The table below gives the distance to the site's neighbours, change in volume per atom and maximum atomic spin moment for 8 point defects in crystals that contain oxygen. All numbers come from r2SCAN+rVV10 calculations run in the unnamed code.

| crystal | crystal structure | defect | mean distance to neighbours (Å) | change in volume (%) | max. spin moment of an atom (μB) |
|---|---|---|---|---|---|
| ScTaO4 | P2/c | 25% Ir | 1.97 | -0.594 | 0.9 |
| CoPdO2 | R-3m | 14.3% Fe | 1.93 | -0.268 | 3.4 |
| PbO2 | Pa-3 | N-doped, cell of 48 atoms | 2.24 | 0.436 | 0.9 |
| NiMoO4 | P2/c | Cu-doped, cell of 24 atoms | 2.04 | 0.468 | 1.6 |
| HfO2 | P4_2/nmc | 6.25% Fe | 1.81 | 0.609 | 3.2 |
| Ca2VO3 | C2/m | Zr-doped, cell of 48 atoms | 2.27 | 1.051 | 2.3 |
| ScAlGaInO6 | R3 | Pb-doped, cell of 40 atoms | 2.32 | 1.365 | 0.2 |
| Ba2ZrO4 | I4/mmm | P-doped, cell of 35 atoms | 2.49 | 4.918 | 0.5 |

The table spans values of the maximum atomic spin moment from 0.2 μB to 3.4 μB. The top value is found for CoPdO2 with 14.3% Fe. The bottom value is found for Pb-doped ScAlGaInO6. When the maximum atomic spin moment is larger, the distance to the site's neighbours is usually smaller. Comparing Zr-doped Ca2VO3 and ScTaO4 with 25% Ir shows an exception. The maximum atomic spin moment is larger for Zr-doped Ca2VO3 (2.3 μB) than for ScTaO4 with 25% Ir (0.9 μB). The distance to the site's neighbours, however, is larger for Zr-doped Ca2VO3 (2.27 Å) than for ScTaO4 with 25% Ir (1.97 Å).